Volume per atom and formation energy for a set of crystals of space group P-3m1

The following 10 crystals of space group P-3m1 were calculated with rev-vdW-DF2 in Quantum ESPRESSO, and the table gives their volume per atom and formation energy.

```
crystal     volume per atom (Å³)  formation energy (eV/atom)
TiSnSe4                    24.18                      -0.707
PdMoTe4                    25.48                      -0.078
Mo2Te3Se                   24.30                      -0.315
As4SeS                     21.65                      -0.048
ReSeS                      18.63                      -0.264
Bi4P2Se3                   27.15                      -0.172
InGe2SbTe5                 29.83                      -0.135
GeBi4Te7                   33.34                      -0.206
In2PN                      16.97                       0.364
ZrTiSe2S2                  22.12                      -1.428
```

- The formation energy and the volume per atom show no consistent trend with respect to each other here.
- For the 4 crystals in the table that contain tellurium, the volume per atom averages 28.24 Å³. The remaining crystals average 21.78 Å³.
- In this table the volume per atom is largest for GeBi4Te7 and smallest for In2PN, with values of 33.34 Å³ and 16.97 Å³.